# Crystals of space group R-3m: c-axis Drude plasma energy, c-axis product of resistivity and mean free path and density of states near the Fermi level

Using the unnamed code and the r2SCAN method, we computed the c-axis Drude plasma energy, c-axis product of resistivity and mean free path and density of states near the Fermi level for 9 crystals of space group R-3m, and the table gathers them in one place. Before these calculations, each structure was relaxed with another method, PBEsol. The mean atomic mass in the table is not a result of the calculations. It follows directly from the chemical formula.

| crystal | c-axis Drude plasma energy (eV) | c-axis product of resistivity and mean free path (×10⁻¹⁶ Ω m²) | DOS within 0.2 eV of the Fermi level (states/eV per atom) | mean atomic mass (u) |
|---|---|---|---|---|
| TaSiB2 | 7.41 | 6.440 | 0.46 | 57.66 |
| TaSiC2 | 6.35 | 9.066 | 0.24 | 58.26 |
| Hf2CN | 6.83 | 10.736 | 0.21 | 95.75 |
| Zn3In2 | 7.43 | 11.445 | 0.26 | 85.16 |
| Hf2BC | 4.56 | 17.433 | 0.36 | 94.95 |
| Li3Ga2 | 5.32 | 18.217 | 0.18 | 32.05 |
| Hf2CO | 3.74 | 31.625 | 0.25 | 96.25 |
| PtSnO2 | 2.30 | 57.658 | 0.35 | 86.45 |
| NaTiS2 | 0.96 | 194.600 | 0.60 | 33.74 |

As a rule of thumb, the c-axis product of resistivity and mean free path runs against the c-axis Drude plasma energy here. A crystal whose c-axis Drude plasma energy is higher mostly has a c-axis product of resistivity and mean free path that is smaller. Compare Zn3In2 and TaSiC2: the c-axis Drude plasma energy is higher for Zn3In2 (7.43 eV, against 6.35 eV), while the c-axis product of resistivity and mean free path is larger (11.445 ×10⁻¹⁶ Ω m², against 9.066 ×10⁻¹⁶ Ω m²). No crystal here exceeds NaTiS2 in c-axis product of resistivity and mean free path, which reaches 194.600 ×10⁻¹⁶ Ω m², and none falls below TaSiB2, at 6.440 ×10⁻¹⁶ Ω m².